### Distance to the site's neighbours and change in volume per atom of point defects in crystals that contain arsenic

Below are distance to the site's neighbours and change in volume per atom of 6 point defects in crystals that contain arsenic, calculated with PET-MAD-S 1.6 using UPET.

```
crystal,crystal structure,defect,mean distance to neighbours (Å),change in volume (%)
GaTlAsP,R3m,14.3% Pb,2.70,2.91
Ga2AsP,P-4m2,"Te-doped, cell of 32 atoms",2.67,1.85
Al5GaAs3N3,P3m1,"Te-doped, cell of 48 atoms",2.59,1.61
ZnAs,Pbca,6.25% Ga,2.58,0.33
GaIn3As4,R3m,"P-doped, cell of 32 atoms",2.52,-0.67
Ga3AlAs4,Amm2,6.25% Ge,2.40,0.02
```

- A larger change in volume per atom usually goes with a larger distance to the site's neighbours.
- Compare Ga3AlAs4 with 6.25% Ge and P-doped GaIn3As4: the change in volume per atom of Ga3AlAs4 with 6.25% Ge is larger (0.02 % against -0.67 %), while its distance to the site's neighbours is smaller (2.40 Å against 2.52 Å).
- The change in volume per atom ranges from -0.67 % for P-doped GaIn3As4 to 2.91 % for GaTlAsP with 14.3% Pb.